All formation energy and minimum optical phonon frequency values for the 7 crystals of three elements below were calculated in UPET 0.3.1 at the PET-MAD-S 1.6 level.

```
crystal,formation energy (eV/atom),min. optical phonon at Γ (cm⁻¹)
TaVW2 (Pmmm),-0.097,135
LiAgCl2 (R-3m),-1.356,84
HfTa4C5 (C2/m),-0.821,81
CuInS2 (I-42d),-0.661,64
Pt2Bi3Sb (R-3),-0.321,44
In6BiSb (P-6m2),0.135,-56
Y5GaN6 (Amm2),-1.575,-242
```

The minimum optical phonon frequency is highest for TaVW2, at 135 cm⁻¹, and lowest for Y5GaN6, at -242 cm⁻¹. No evident connection between the formation energy and the minimum optical phonon frequency emerges from these data.

Negative values in the frequency column denote imaginary phonon modes. A structure with such a mode is not stable in the arrangement tabulated.